### Computed electron affinity and minimum direct gap for a set of films that contain phosphorus

For 10 films that contain phosphorus, the electron affinity and minimum direct gap were calculated with PBEsol+D3(BJ) using GPAW 26.7.0, and the results are given below. Relaxed structures from PBE served as input for the calculations reported here.

| crystal | crystal structure | film | electron affinity (eV) | minimum direct gap (eV) |
|---|---|---|---|---|
| In2AsP(11-20) | R3m | 4.3 Å | 3.628 | 1.7 |
| GaInP2(100) | Pmn2_1 | 8.1 Å | 3.804 | 1.7 |
| AlP(11-20) | wurtzite | 3.9 Å | 3.833 | 2.4 |
| GaP(11-20) | wurtzite | 11.6 Å | 3.891 | 1.8 |
| Al3Ga2As3P2(100) | Imm2 | 8.0 Å | 4.220 | 1.2 |
| InP(10-10) | wurtzite | 14.6 Å | 4.379 | 0.8 |
| Al5GaAs4P2(010) | Cm | 18.0 Å | 4.399 | 1.4 |
| AlIn2As2P(010) | Cm | 6.3 Å | 4.579 | 0.9 |
| Al4GaP5(100) | I-4 | 13.1 Å | 4.748 | 1.0 |
| Al2Ga3As3P2(100) | Imm2 | 6.0 Å | 4.982 | 0.6 |

The electron affinity and the minimum direct gap largely run in opposite directions: the larger the minimum direct gap, the smaller the electron affinity in most cases. One deviation is found for AlP(11-20) and In2AsP(11-20). The minimum direct gap is 2.4 eV for AlP(11-20) and 1.7 eV for In2AsP(11-20), while the electron affinity is 3.833 eV and 3.628 eV, so the electron affinity of AlP(11-20) is larger despite its larger minimum direct gap. Likewise, a larger minimum direct gap is obtained for Al4GaP5(100) than for InP(10-10) (1.0 eV against 0.8 eV), while the electron affinity of Al4GaP5(100), at 4.748 eV, is larger than the 4.379 eV computed for InP(10-10). The largest electron affinity in the table is found for Al2Ga3As3P2(100) (4.982 eV), the smallest for In2AsP(11-20) (3.628 eV).